### The effective hole mass, band gap and volume per atom of crystals of space group R3m

The effective hole mass, band gap and volume per atom of 12 crystals of space group R3m were computed with r2SCAN+D4. The unnamed code was used for all runs, and the table shows the results.

```
crystal     hole mass (mₑ)  band gap (eV)  volume per atom (Å³)
Bi2TeSeS             0.542           1.31                30.137
Rb2IBrO6             1.516           3.75                18.124
Al4GaAsP4            0.348           1.72                20.743
Li4CuAgSb2           0.158           0.73                16.615
Al2Ga3As4P           0.210           1.45                22.052
Al4SbAs2P            0.285           0.72                23.572
Zn2Cd2SeS3           0.372           1.65                22.946
Bi2Te3               0.244           0.62                35.739
Zn5SeS4              0.430           2.20                19.954
Al5As2P3             0.332           1.69                21.254
In2SeS               0.292           1.02                28.210
Cd5SeS4              0.401           1.21                25.754
```

Of all crystals in the table, Rb2IBrO6 has the largest band gap and Bi2Te3 the smallest. In general, a larger band gap goes with a larger effective hole mass. Al4GaAsP4 and Bi2TeSeS go against this. Al4GaAsP4 has a larger band gap (1.72 eV against 1.31 eV), yet its effective hole mass is smaller (0.348 mₑ against 0.542 mₑ). Likewise, Al2Ga3As4P and In2SeS run against the tendency. For Al2Ga3As4P, the band gap is 1.45 eV and the effective hole mass is 0.210 mₑ. For In2SeS, the values are 1.02 eV and 0.292 mₑ. So Al2Ga3As4P has the larger band gap but the smaller effective hole mass.